The table below lists the volume per atom, effective electron mass and effective hole mass of 9 crystals of space group R3m, calculated with LDA in CP2K.

```
crystal    volume per atom (Å³)  electron mass (mₑ)  hole mass (mₑ)
Bi2Te2S                   29.83               0.107            0.08
GaInS2                    22.60               0.141            0.25
Mg5Te4S                   30.76               0.206            0.42
Tl3SbSe3                  28.17               0.234            0.25
Al2Ga3N5                  10.81               0.236            0.56
Al2TeSe                   26.90               0.335            0.32
Al7SbAs5P                 22.79               0.354            0.30
MgScGaO4                  11.02               0.415            1.40
BN                         8.71               0.496            0.88
```

Volume per atom and effective electron mass run roughly against each other: the crystals with a larger volume per atom mostly have a smaller effective electron mass. An exception is found for Tl3SbSe3 and GaInS2: Tl3SbSe3 has the larger volume per atom of the two (28.17 Å³ against 22.60 Å³), yet its effective electron mass is larger (0.234 mₑ against 0.141 mₑ).

GaInS2 and Al7SbAs5P have almost the same volume per atom (22.60 Å³ and 22.79 Å³), but clearly differ in effective electron mass (0.141 mₑ and 0.354 mₑ). The largest volume per atom in the table is found for Mg5Te4S (30.76 Å³), and the smallest volume per atom for BN (8.71 Å³). Of the crystals listed, 3 contain tellurium. Their mean volume per atom is 29.16 Å³, against 17.35 Å³ for the remainder.